Listed are 7 films with (100) faces that contain selenium. For each, ionisation energy and band gap were calculated with LDA, using CP2K 2026.2.

\begin{tabular}{lrrrr}
\hline
crystal & crystal structure & film & ionisation energy (eV) & band gap (eV) \\
\hline
ZnCd4Se2S3(100) & Imm2 & 6.2 Å & 5.907 & 1.702 \\
Si3Se2O4(100) & – & 8 Å, Se at the surface & 5.871 & 3.811 \\
GaInSeS(100) & Pmn2\_1 & 3.9 Å & 5.622 & 1.042 \\
Sn2SeS(100) & Pmn2\_1 & 6.2 Å & 5.178 & 0.688 \\
Sc2GeTe2Se2(100) & Imm2 & 8.3 Å & 4.764 & 0.387 \\
Sc2GeTe3Se(100) & Imm2 & 8.6 Å & 4.816 & 0.315 \\
ScBSe3(100) & I-4m2 & 3.6 Å & 5.172 & 0.400 \\
\hline
\end{tabular}

Among the crystals listed, band gap is largest for Si3Se2O4(100) and smallest for Sc2GeTe3Se(100), with 3.811 eV and 0.315 eV respectively. Band gap and ionisation energy tend to rise together across the table. Si3Se2O4(100) departs from the tendency relative to ZnCd4Se2S3(100): band gap 3.811 eV against 1.702 eV, ionisation energy 5.871 eV against 5.907 eV. Its ionisation energy is thus lower although its band gap is larger.